Table of crystals of two elements with their volume per atom and density

For 13 crystals of two elements, the table gives the volume per atom and density that r2SCAN+D3(BJ) calculations in the unnamed plane-wave code yield.

| crystal | volume per atom (Å³) | density (g/cm³) |
|---|---|---|
| ZrTe2 (Cmce) | 31.9 | 6.01 |
| SiSn (wurtzite) | 26.9 | 4.54 |
| IrBr3 (C2/m) | 26.4 | 6.80 |
| Sb2S3 (C2/m) | 25.5 | 4.42 |
| CCl4 (C2/c) | 25.0 | 2.05 |
| ZrSe2 (P4_2/nmc) | 23.7 | 5.81 |
| Ta2S5 (C2/c) | 21.0 | 5.89 |
| MgS (NiAs type) | 17.3 | 2.70 |
| NbRh (P4/mmm) | 15.4 | 10.55 |
| Sb2O3 (P-3m1) | 13.9 | 6.94 |
| SnF4 (I4/mmm) | 12.9 | 5.03 |
| ScC (rock salt) | 12.6 | 3.74 |
| HfO2 (P4_2/nmc) | 11.0 | 10.59 |

Across the table, the density and the volume per atom vary without any evident connection. The density follows from two quantities: the mean atomic mass and the volume per atom. Their ratio, taken in u per Å³ and multiplied by 1.6605, gives g/cm³. Of all entries, HfO2 has the highest density, at 10.59 g/cm³, and CCl4 the lowest density, at 2.05 g/cm³.